**Crystals of three elements: transverse speed of sound and net spin moment per atom**

This entry collects 6 crystals of three elements. For each one, the transverse speed of sound and net spin moment per atom were calculated with r2SCAN, and the runs were done in the unnamed code.

```
crystal,structure,transverse speed of sound (km/s),net moment per atom (μB)
Mn3CdGe2,P6/mmm,2.5,1.5
MnCo2Si,Heusler,4.1,1.2
CrReO4,P-43m,1.6,0.8
GdGa3O6,R3,3.2,0.7
MnHgO3,cubic perovskite,3.1,0.6
Al2NiPt5,I4/mmm,2.6,0.2
```

At 4.1 km/s, MnCo2Si tops the table in transverse speed of sound, while CrReO4 sits at the bottom with 1.6 km/s. The transverse speed of sound does not appear to depend in any clear way on the net spin moment per atom for these crystals. If you separate out the 3 crystals that contain manganese, their mean transverse speed of sound comes to 3.2 km/s. The remaining crystals have a mean of 2.5 km/s.